**Crystals of space group P-4m2 compared by band gaps**

We calculate the band gaps of 9 crystals of space group P-4m2. We use PBE and run the calculations in FLEUR. The table below shows the results. We take the structures as relaxed with r2SCAN. The column of mean atomic mass needs no calculation. The formula determines it.

| crystal | mean atomic mass (u) | band gap (eV) |
|---|---|---|
| HfSnC2 | 80.3 | 0.60 |
| ScNbO4 | 33.6 | 1.91 |
| YNbO4 | 41.0 | 1.70 |
| LaNbO4 | 49.3 | 1.39 |
| Ge3C | 57.5 | 0.00 |
| SiGe2C | 46.3 | 0.00 |
| Si3Sn | 50.7 | 0.21 |
| GaAlP2 | 39.7 | 1.60 |
| GeSn2C | 80.5 | 0.00 |

Go down the group in the series ScNbO4 1.91 eV, YNbO4 1.70 eV, LaNbO4 1.39 eV. The band gap goes down step by step. Crystals with a larger band gap mostly have a lower mean atomic mass. An exception is HfSnC2 against SiGe2C. Its band gap is larger (0.60 eV against 0.00 eV), yet its mean atomic mass is higher (80.3 u against 46.3 u). The mean band gap is 1.67 eV for the 3 crystals that contain niobium and 0.40 eV for all others.

Measured band gaps are usually larger than those calculated with PBE.